**Crystals that contain sulfur: volume per atom and shear modulus**

This page collects the calculated volume per atom and shear modulus of 15 crystals that contain sulfur, obtained with PET-MAD-S 1.6 in UPET.

```
crystal     structure  volume per atom (Å³)  shear modulus (GPa)
TeSO6             R-3                  9.47               157.76
Mg4TeS3          P3m1                 25.10                18.60
Y4P2Se2S        P-42m                 31.13                 9.69
Cd7Se5S2         Immm                 22.13                31.84
InCuSeS           R3m                 22.65                19.81
ZnCd4SeS4          Cm                 24.73                18.04
Zn4TeS3          P3m1                 21.71                30.87
CsRbSCl6     P4_2/mmc                 28.84                 7.95
Cd2Sn2Te3S       Pmmm                 28.23                25.85
YAgS2            R-3m                 21.53                19.98
Na3SI           Pm-3m                 29.51                12.42
HgSnTeS        P4/mmm                 27.02                21.70
Hf2SN2       P6_3/mmc                 14.19                61.95
Na2WS4         spinel                 24.16                15.16
Cd5HgTe3S3       P3m1                 30.16                12.06
```

Y4P2Se2S has the largest volume per atom in the table, 31.13 Å³, and TeSO6 the smallest volume per atom, 9.47 Å³. Crystals with a larger volume per atom mostly have a lower shear modulus. Not all crystals follow this. Cd2Sn2Te3S has a larger volume per atom than Na2WS4 (28.23 Å³ against 24.16 Å³) but a higher shear modulus (25.85 GPa against 15.16 GPa).